A look at distance to the site's neighbours and maximum gap near the Fermi level across zinc-doped crystals

Below you'll find the distance to the site's neighbours and maximum gap near the Fermi level of 16 zinc-doped crystals. Everything was calculated in the unnamed code at the r2SCAN level.

| crystal | crystal structure | defect | mean distance to neighbours (Å) | max. gap near the Fermi level (eV) |
|---|---|---|---|---|
| Al2Os | I4/mmm | Zn-doped, −1.6% biaxial strain in the (001) plane, cell of 48 atoms | 2.7901 | 0.5 |
| In4CuAg3Te8 | P-4 | Zn-doped, cell of 32 atoms | 2.6614 | 0.6 |
| GaCuTe2 | I-42d | Zn-doped, cell of 40 atoms | 2.6525 | 0.6 |
| GaAlSb2 | R3m | Zn-doped, cell of 28 atoms | 2.6226 | 0.6 |
| AlIn3Se4 | – | Zn-doped, sheet, cell of 24 atoms | 2.5220 | 1.9 |
| Al8SbAs7 | C2 | Zn-doped, cell of 32 atoms | 2.4914 | 1.5 |
| CdSe | wurtzite | Zn-doped, cell of 36 atoms | 2.4838 | 1.1 |
| CdP2 | Pna2_1 | Zn-doped, cell of 24 atoms | 2.4438 | 1.6 |
| AlAgS2 | P3m1 | Zn-doped, cell of 36 atoms | 2.4304 | 2.2 |
| GaIn2P3 | Imm2 | Zn-doped, cell of 30 atoms | 2.3855 | 1.3 |
| GaIn3P4 | Cm | Zn-doped, cell of 32 atoms | 2.3729 | 1.2 |
| AlInP2 | R3m | Zn-doped, cell of 52 atoms | 2.3654 | 1.6 |
| BaYCuS3 | Cmcm | Zn-doped, cell of 36 atoms | 2.3422 | 1.5 |
| SnS | Pnma | Zn-doped, cell of 32 atoms | 2.2674 | 1.3 |
| Al2O3 | R-3c | Zn-doped, cell of 40 atoms | 2.0281 | 6.4 |
| LiNb3O8 | Cmcm | Zn-doped, cell of 48 atoms | 1.8613 | 3.0 |

Of all the crystals listed, Zn-doped Al2O3 comes out with the largest maximum gap near the Fermi level, 6.4 eV, while Zn-doped Al2Os has the smallest, 0.5 eV. Distance to the site's neighbours and maximum gap near the Fermi level mostly pull in opposite directions in this table. It doesn't hold for Zn-doped AlIn3Se4 compared with Zn-doped GaIn3P4. Its distance to the site's neighbours is larger (2.5220 Å against 2.3729 Å), yet its maximum gap near the Fermi level, at 1.9 eV, is larger than that of Zn-doped GaIn3P4, at 1.2 eV.